**Films that contain oxygen: electron affinity, minimum direct gap and ionisation energy**

For 6 films that contain oxygen I calculated the electron affinity, minimum direct gap and ionisation energy with HSE12, using VASP. The results are in the table below. All structures come from an earlier relaxation with HSE06.

```json
[
  {"crystal": "SnO2(101)", "crystal structure": "rutile", "film": "8.0 Å", "electron affinity (eV)": 5.888, "minimum direct gap (eV)": 2.7, "ionisation energy (eV)": 8.6},
  {"crystal": "GaHO2(010)", "crystal structure": "Pnma", "film": "7.4 Å", "electron affinity (eV)": 3.157, "minimum direct gap (eV)": 4.9, "ionisation energy (eV)": 8.1},
  {"crystal": "HfO2(110)", "crystal structure": "P2_1/c", "film": "7.2 Å", "electron affinity (eV)": 1.520, "minimum direct gap (eV)": 5.8, "ionisation energy (eV)": 7.3},
  {"crystal": "Li3AlGa2O6(010)", "crystal structure": "Cm", "film": "13.8 Å", "electron affinity (eV)": 3.482, "minimum direct gap (eV)": 3.8, "ionisation energy (eV)": 7.3},
  {"crystal": "TaNO(110)", "crystal structure": "P2_1/c", "film": "3.5 Å", "electron affinity (eV)": 3.393, "minimum direct gap (eV)": 3.3, "ionisation energy (eV)": 6.6},
  {"crystal": "SrO2(100)", "crystal structure": "Cmcm", "film": "5.2 Å", "electron affinity (eV)": 0.972, "minimum direct gap (eV)": 4.4, "ionisation energy (eV)": 5.3}
]
```

I see a general tendency for a larger minimum direct gap to go with a smaller electron affinity. One exception is GaHO2(010): its minimum direct gap is larger than that of SrO2(100) (4.9 eV against 4.4 eV), yet its electron affinity is larger (3.157 eV against 0.972 eV). Of all entries, HfO2(110) has the largest minimum direct gap, at 5.8 eV, and SnO2(101) has the smallest, at 2.7 eV.